Surface energy, density of states near the Fermi level, work function and mean nearest-neighbour distance for films that contain titanium

The table lists the surface energy, density of states near the Fermi level, work function and mean nearest-neighbour distance of 17 films that contain titanium. All values were calculated with r2SCAN in the unnamed plane-wave code.

| crystal | crystal structure | film | surface energy (J/m²) | DOS within 0.2 eV of the Fermi level (states/eV per atom) | work function (eV) | mean nearest-neighbour distance (Å) |
|---|---|---|---|---|---|---|
| Ti2O(10-10) | CdI2 type | 7.7 Å | 2.95 | 1.5 | 3.764 | 2.0607 |
| TiW(001) | P2_1/m | 10.3 Å | 2.49 | 1.3 | 3.442 | 2.6153 |
| Ti3In3Ir2(10-10) | P-62m | 6.3 Å | 1.94 | 0.7 | 4.309 | 2.6049 |
| TiTaC(11-20) | P3m1 | 10.7 Å | 3.18 | 0.7 | 3.379 | 2.0968 |
| HfTiSi4(010) | Amm2 | 7.2 Å | 2.06 | 0.7 | 4.594 | 2.4783 |
| TiSe(11-20) | NiAs type | 6.7 Å | 0.91 | 0.7 | 4.024 | 2.4765 |
| Ti2O3(0001) | R-3c | 4.7 Å | 1.31 | 0.7 | 3.064 | 1.8733 |
| TiAlAg2(110) | P4/mmm | 8.4 Å | 1.31 | 0.6 | 4.262 | 2.7292 |
| TiV2C2(11-20) | R-3m | 7.3 Å | 3.45 | 0.6 | 3.585 | 1.9649 |
| TiAl2W3C2(11-20) | P3m1 | 7.5 Å | 2.66 | 0.6 | 3.962 | 2.2142 |
| TiAu4(100) | I4/m | 12.9 Å | 1.65 | 0.5 | 5.040 | 2.7713 |
| TiSi(010) | Pnma | 5.5 Å | 1.99 | 0.5 | 4.129 | 2.4396 |
| TiNbSi4(010) | Amm2 | 7.0 Å | 1.93 | 0.4 | 4.656 | 2.4598 |
| TiPt3(111) | Cu3Au type | 13.5 Å | 1.84 | 0.4 | 5.277 | 2.6589 |
| Ti2BC(100) | P2_1/m | 8.7 Å | 1.75 | 0.3 | 3.108 | 2.0110 |
| Ti3MoSi2C6(100) | C2 | 9.7 Å | 1.56 | 0.2 | 3.903 | 1.8998 |
| LiTiO2(11-20) | R-3m | 4.3 Å | 1.71 | 0.2 | 2.739 | 1.9281 |

The mean nearest-neighbour distance spans from 1.8733 Å for Ti2O3(0001) to 2.7713 Å for TiAu4(100). In most cases, where the work function is larger, the mean nearest-neighbour distance is larger. Not all pairs follow the trend. TiSi(010) has a larger work function than TiW(001) (4.129 eV vs. 3.442 eV). Its mean nearest-neighbour distance is smaller, though: 2.4396 Å vs. 2.6153 Å.